For 9 sheets that contain antimony, the layer spacing, energy above the bulk and mean nearest-neighbour distance listed here were calculated with PBE+D3, using CP2K.

| crystal | layer spacing (Å) | energy above the bulk (J/m²) | mean nearest-neighbour distance (Å) |
|---|---|---|---|
| Bi3SbTe6 | 10.30 | 0.336 | 3.09 |
| BiSbTe3 | 10.25 | 0.338 | 3.08 |
| Sb2Te3 | 10.11 | 0.385 | 3.05 |
| BiSbTe2Se | 10.11 | 0.357 | 3.02 |
| Sb4Te3Se2S | 9.89 | 0.373 | 2.92 |
| Sb2Se3 | 9.54 | 0.363 | 2.86 |
| Sb2S3 | 9.15 | 0.344 | 2.73 |
| InBi2SbS6 | 8.89 | 0.381 | 2.59 |
| Cd2SbPS6 | 6.66 | 0.310 | 2.32 |

Crystals with a larger layer spacing mostly have a larger mean nearest-neighbour distance as well.